With r2SCAN in the unnamed plane-wave code, the gap between filled and empty levels, outward shift of the neighbours and defect formation energy were calculated for 20 oxygen vacancies. The results are listed in the table.

```
crystal,crystal structure,defect,gap between filled and empty levels (eV),mean outward shift of neighbours (Å),defect formation energy (eV)
GaInO3,C2/m,"O vacancy (site 1 of 3), cell of 29 atoms",2.1,-0.24,4.34
BiFeO3,R3c,"O vacancy, cell of 39 atoms",0.8,-0.02,3.92
Al5HO8,P6_3mc,"O vacancy (site 2 of 4), cell of 27 atoms",3.5,-0.03,7.28
Si3GeO8,Cmmm,"O vacancy (site 3 of 3), cell of 23 atoms",4.2,-0.17,5.21
YScSiO5,C2,"O vacancy (site 9 of 10), cell of 31 atoms",3.0,-0.20,6.16
SiGe3O8,P2/m,"O vacancy (site 4 of 4), cell of 47 atoms",2.8,-0.03,4.95
Mg2GeSnO6,R3,"O vacancy (site 2 of 2), cell of 39 atoms",2.7,0.02,5.23
In2SiGeO7,Cm,"O vacancy (site 2 of 5), cell of 32 atoms",2.7,-0.16,3.65
Al2Ga2GeO8,C2/m,"O vacancy (next to 2 Al and 1 Ge), cell of 25 atoms",2.3,-0.01,5.78
ZrHfTi2O8,Cm,"O vacancy (site 2 of 8), cell of 35 atoms",0.4,0.01,5.97
WMoO6,Pc,"O vacancy (site 1 of 6), cell of 31 atoms",0.0,0.06,4.35
NaInW2O8,P2,"O vacancy (site 4 of 4), cell of 23 atoms",2.2,-0.25,5.45
SiO2,C2,"O vacancy (site 2 of 5), cell of 35 atoms",5.4,-0.20,5.91
GeSn3O8,Cmmm,"O vacancy (site 1 of 3), cell of 47 atoms",1.9,-0.10,4.48
ZrTi3O8,P2,"O vacancy (site 1 of 4), cell of 23 atoms",0.6,0.02,6.02
TiSiN2O,Cc,"O vacancy, cell of 39 atoms",1.9,-0.21,5.87
MoPbO4,I4_1/a,"O vacancy, cell of 23 atoms",0.5,0.17,5.17
MoO3,Pnna,"O vacancy (next to 2 Mo), cell of 31 atoms",0.1,0.07,1.44
Ba2ZrHfO6,P4/mmm,"O vacancy (next to 2 Hf), cell of 29 atoms",0.5,0.02,7.09
Mg2Zn5O7,R3m,"O vacancy (site 1 of 7), cell of 41 atoms",1.1,-0.08,5.79
```

For these crystals, the gap between filled and empty levels cannot be told from the defect formation energy. No clear relation is found.

Neutral defects are considered. The energies are for atoms exchanged with the pure elements.